**Computed volume per atom and density of crystals that contain tellurium**

The volume per atom and density shown here were obtained from PBE calculations in the unnamed code for 12 crystals that contain tellurium. The column with the mean atomic mass was added from the formulas and was not an output of the calculations.

```
crystal              structure  mean atomic mass (u)  volume per atom (Å³)  density (g/cm³)
Be7Te                      P-6                  23.8                 12.76              3.1
Mg5Te2                  P4/mmm                  53.8                 26.04              3.4
Be3TeSe2                 I-4m2                  52.1                 19.08              4.5
SnAsTe3       cubic perovskite                 115.3                 36.25              5.3
Zn2CdTe3                P6_3mc                 104.3                 31.70              5.5
LaTe                 rock salt                 133.3                 34.19              6.5
MoTe2                    P-3m1                 117.0                 29.59              6.6
Bi2Te3                   P-6m2                 160.2                 38.20              7.0
In5Bi7Te5Se7                P1                 134.5                 31.52              7.1
NbTe                 rock salt                 110.3                 23.82              7.7
PbTe                 NiAs type                 167.4                 36.00              7.7
HgTe                     I-4m2                 164.1                 28.96              9.4
```

Crystals with a higher density tended to have a higher mean atomic mass as well. The trend was broken by NbTe and LaTe: although the density of NbTe (7.7 g/cm³) was higher than that of LaTe (6.5 g/cm³), its mean atomic mass (110.3 u) was lower than that of LaTe (133.3 u). The volume per atom explained why LaTe was less dense than NbTe despite its heavier atoms: it was 34.19 Å³ for LaTe against 23.82 Å³ for NbTe. HgTe had the highest density of all the crystals, 9.4 g/cm³, whereas the density of Be7Te was the lowest, 3.1 g/cm³.